Density, maximum zone-centre phonon frequency without LO shift and volume per atom of crystals of space group P-43m

The following data cover 15 crystals of space group P-43m. For each crystal they give the density, maximum zone-centre phonon frequency without LO shift and volume per atom, calculated with LDA in CP2K 2026.2.

| crystal | density (g/cm³) | max. phonon at Γ, no LO shift (cm⁻¹) | volume per atom (Å³) |
|---|---|---|---|
| InB3P4 | 3.92 | 658 | 14.357 |
| AlB3As4 | 4.83 | 649 | 15.440 |
| ScIn3N4 | 6.21 | 624 | 14.898 |
| Al4PN3 | 3.06 | 581 | 12.280 |
| Ge7C | 5.73 | 509 | 18.855 |
| In3BSb4 | 6.03 | 451 | 29.008 |
| Al4As3P | 3.48 | 403 | 21.714 |
| Cs4TiSe4 | 4.40 | 340 | 37.555 |
| AlIn3As4 | 5.33 | 332 | 26.146 |
| Cd4TeS3 | 5.28 | 272 | 26.480 |
| Zr3TiSe8 | 5.94 | 260 | 22.225 |
| ZnCd3Se4 | 5.74 | 207 | 25.987 |
| GaIn3Sb4 | 5.80 | 197 | 32.227 |
| Cd3HgSe4 | 6.40 | 192 | 27.687 |
| ZnHg3Te4 | 7.60 | 174 | 32.154 |

Crystals with a higher maximum zone-centre phonon frequency without LO shift tend to have a smaller volume per atom. A counterexample is found in In3BSb4 and Zr3TiSe8. With 451 cm⁻¹ against 260 cm⁻¹, In3BSb4 has the higher maximum zone-centre phonon frequency without LO shift. With 29.008 Å³ against 22.225 Å³, its volume per atom is still larger than that of Zr3TiSe8. Of the crystals listed, InB3P4 has the highest maximum zone-centre phonon frequency without LO shift, at 658 cm⁻¹. The lowest maximum zone-centre phonon frequency without LO shift belongs to ZnHg3Te4, at 174 cm⁻¹. The 3 crystals that contain boron have a mean maximum zone-centre phonon frequency without LO shift of 586 cm⁻¹. The remaining crystals average 341 cm⁻¹.